**Crystals of the CsCl type that contain ruthenium: calculated lattice parameter a and Fermi velocity**

The table below lists the lattice parameter a and Fermi velocity of 6 crystals of the CsCl type that contain ruthenium, as calculated with vdW-DF-cx in SIESTA.

| crystal | a (Å) | mean Fermi velocity (×10⁵ m/s) |
|---|---|---|
| HfRu | 3.218 | 7.148 |
| TiRu | 3.056 | 6.816 |
| GaRu | 3.013 | 4.660 |
| FeRu | 2.930 | 3.865 |
| RuMo | 3.092 | 3.273 |
| CoRu | 2.896 | 3.073 |

The lattice parameter a ranges from 2.896 Å for CoRu to 3.218 Å for HfRu. In general, crystals with a higher Fermi velocity also have a larger lattice parameter a, although the relation is not strict. This does not hold for GaRu and RuMo. The Fermi velocity is 4.660 ×10⁵ m/s for GaRu and 3.273 ×10⁵ m/s for RuMo, whereas the lattice parameter a is 3.013 Å for GaRu and 3.092 Å for RuMo, so that the lattice parameter a of GaRu is smaller.